### Table of density and volume per atom, crystals with the diamond structure

For 9 crystals with the diamond structure, density and volume per atom were calculated with RPBE, using the unnamed code. The results are tabulated below.

\begin{tabular}{lrr}
\hline
crystal & density (g/cm³) & volume per atom (Å³) \\
\hline
Ga & 4.3 & 26.6 \\
Al & 1.6 & 28.3 \\
Si & 2.2 & 20.8 \\
Pd & 6.9 & 25.6 \\
Cu & 5.2 & 20.2 \\
Os & 14.5 & 21.7 \\
Pb & 7.5 & 46.1 \\
P & 2.4 & 21.3 \\
Zn & 4.1 & 26.6 \\
\hline
\end{tabular}

The largest volume per atom in the table belongs to Pb (46.1 Å³), the smallest to Cu (20.2 Å³). Sorting by density gives no recognisable pattern in volume per atom. Density is the mean atomic mass divided by the volume per atom. With mass in u and volume in Å³, multiplying by 1.6605 gives g/cm³.